Calculated density, volume per atom and formation energy for crystals that contain sulfur

Using GPAW 26.7.0 and the PBE method, we computed the density, volume per atom and formation energy for 8 crystals that contain sulfur, and the table gathers them in one place. The mean atomic mass in the table is not a result of the calculations. It follows directly from the chemical formula.

| crystal | structure | density (g/cm³) | volume per atom (Å³) | formation energy (eV/atom) | mean atomic mass (u) |
|---|---|---|---|---|---|
| GePbS4 | Cmmm | 4.7 | 23.81 | 0.0958 | 68 |
| GeSb2Te2S2 | Imm2 | 5.2 | 28.95 | -0.0747 | 91 |
| GaAuTeS | Pm | 6.3 | 28.30 | -0.1260 | 107 |
| Re3MoSb2S4 | Pm | 9.1 | 18.79 | -0.2486 | 103 |
| GaCuS2 | P6_3/mmc | 4.1 | 20.05 | -0.3923 | 49 |
| Cd2Hg2Se3S | Pm | 6.4 | 29.25 | -0.4284 | 112 |
| Be4Se3S | P-43m | 3.8 | 16.68 | -0.8583 | 38 |
| Mg2GaCuS4 | I-42m | 3.0 | 21.23 | -0.9938 | 39 |

As a rule of thumb, the mean atomic mass follows the volume per atom here. A crystal whose volume per atom is larger mostly has a mean atomic mass that is higher. The tendency does not hold everywhere. Compared with Re3MoSb2S4, GePbS4 has a larger volume per atom (23.81 Å³ against 18.79 Å³) but a lower mean atomic mass (68 u against 103 u). The largest volume per atom belongs to Cd2Hg2Se3S (29.25 Å³), while Be4Se3S has the smallest (16.68 Å³).